This table collects the calculated maximum gap near the Fermi level and substitution energy of 9 germanium-doped crystals. All values come from PBEsol calculations carried out in VASP.

| crystal | crystal structure | defect | max. gap near the Fermi level (eV) | substitution energy (eV) |
|---|---|---|---|---|
| Al5InSb6 | Pm | Ge-doped, cell of 24 atoms | 0.9 | 0.8 |
| AlGa2SbP2 | Imm2 | Ge-doped, −2.25% biaxial strain in the (001) plane, cell of 30 atoms | 0.5 | 1.3 |
| Sc4GaN5 | R-3m | Ge-doped, cell of 40 atoms | 0.2 | 0.6 |
| Al2PbO4 | Ama2 | Ge-doped, cell of 42 atoms | 3.7 | 5.1 |
| ZnCN2 | I-42d | Ge-doped, cell of 32 atoms | 1.6 | 4.0 |
| CdTe | zinc blende | Ge-doped, cell of 32 atoms | 0.6 | 1.4 |
| LaAlO3 | R-3c | Ge-doped, cell of 40 atoms | 3.7 | 6.1 |
| InAlSb2 | P-4m2 | Ge-doped, cell of 32 atoms | 0.5 | 0.6 |
| Li2PNO2 | Cmc2_1 | Ge-doped, cell of 36 atoms | 5.2 | 4.6 |

The values of maximum gap near the Fermi level span the interval between Ge-doped Sc4GaN5, with 0.2 eV, and Ge-doped Li2PNO2, with 5.2 eV. The maximum gaps near the Fermi level and substitution energies broadly rise together: crystals with a larger maximum gap near the Fermi level mostly show a higher substitution energy. Ge-doped Li2PNO2 is an exception: its maximum gap near the Fermi level is larger than that of Ge-doped LaAlO3 (5.2 eV against 3.7 eV), yet its substitution energy is lower (4.6 eV against 6.1 eV). Taking the 3 crystals that contain oxygen separately gives a mean maximum gap near the Fermi level of 4.2 eV, while the remaining crystals average 0.7 eV. Defect energies refer to neutral defects, with atoms exchanged with the pure elements.